The following table collects calculated values of the density of states near the Fermi level and substitution energy for 9 point defects in crystals that contain selenium. Each value was obtained with PBEsol, as implemented in GPAW 26.7.0.

| crystal | crystal structure | defect | DOS within 0.4 eV of the Fermi level (states/eV per atom) | substitution energy (eV) |
|---|---|---|---|---|
| PdSe2 | Pa-3 | Rh-doped, cell of 24 atoms | 0.565 | −0.5 |
| NiTeSe | P3m1 | Cl-doped, cell of 27 atoms | 0.498 | −0.1 |
| PtTeSe | P3m1 | Sb-doped, cell of 27 atoms | 0.307 | −0.1 |
| CdSnSe2 | P4/mmm | Ga-doped, cell of 32 atoms | 0.200 | 0.1 |
| TaSe2 | – | V-doped, sheet, cell of 36 atoms | 0.489 | 0.3 |
| TiPtTe2Se2 | – | Bi-doped, sheet, cell of 24 atoms | 0.407 | 0.9 |
| GeSb2Te2Se2 | R-3m | P-doped, cell of 28 atoms | 0.328 | 0.9 |
| In2Fe2SeC | P4mm | Cl-doped, cell of 24 atoms | 0.604 | 0.9 |
| Ta4SeS | P4mm | Te-doped, cell of 24 atoms | 0.553 | 1.4 |

Knowing the substitution energy of a crystal in this table says little about its density of states near the Fermi level. The density of states near the Fermi level ranges from 0.200 states/eV per atom for Ga-doped CdSnSe2 to 0.604 states/eV per atom for Cl-doped In2Fe2SeC. The defects are neutral. Their energies refer to atoms exchanged with the pure elements.